## Crystals of three elements: densities of states near the Fermi level

We begin with a table of 7 crystals of three elements and their densities of states near the Fermi level. The values come from calculations with r2SCAN, carried out in VASP 6.6.1. The crystal structures were relaxed beforehand with PBE+D3(BJ), a different method from the one used for these values. The mean atomic mass in the table is not a result of the calculations. It follows directly from the formula.

| crystal | structure | mean atomic mass (u) | DOS within 0.2 eV of the Fermi level (states/eV per atom) |
|---|---|---|---|
| Pt2SnSe6 | P-3m1 | 109 | 0.13 |
| Hf2P3I3 | Pm | 104 | 0.16 |
| Hf2Te3Se | P3m1 | 136 | 0.17 |
| ZrTeSe | P3m1 | 99 | 0.19 |
| AsHSe3 | R-3 | 63 | 0.46 |
| In2AgBi2 | I4mm | 151 | 0.50 |
| HgBiO2 | P6_3/mmc | 110 | 0.54 |

The density of states near the Fermi level of HgBiO2, 0.54 states/eV per atom, is the highest in the table, while that of Pt2SnSe6, 0.13 states/eV per atom, is the lowest. For these crystals the mean atomic mass does not follow the density of states near the Fermi level in any clear way. The mean density of states near the Fermi level is 0.24 states/eV per atom for the 4 crystals that contain selenium, and 0.40 states/eV per atom for those that do not.